Listed here are effective hole mass and minimum direct gap for 7 crystals that contain boron. The values were obtained from calculations with LDA in GPAW 26.7.0. The calculations were performed on structures relaxed in advance with PBEsol.

```
crystal,hole mass (mₑ),minimum direct gap (eV)
AlGaB2N4 (Amm2),0.63,3.165
B4AsP3 (I-42m),0.28,1.526
GaBP2 (R3m),0.26,1.230
B3SbAsP (Cm),0.26,1.051
B4Sb2AsP (I-42m),0.24,0.817
Al3BAs4 (Amm2),0.18,0.408
B2PN (P-4m2),0.26,0.383
```

- The effective hole mass ranges from 0.18 mₑ for Al3BAs4 to 0.63 mₑ for AlGaB2N4.
- Where the minimum direct gap is larger, the effective hole mass is usually larger too.
- Not all crystals follow this pattern. For B4Sb2AsP, the minimum direct gap is 0.817 eV and thus larger than the 0.383 eV of B2PN, while the effective hole mass of B4Sb2AsP (0.24 mₑ) is smaller than that of B2PN (0.26 mₑ).
- A mean effective hole mass of 0.24 mₑ is found for the 4 crystals that contain arsenic. For the others, the mean is 0.38 mₑ.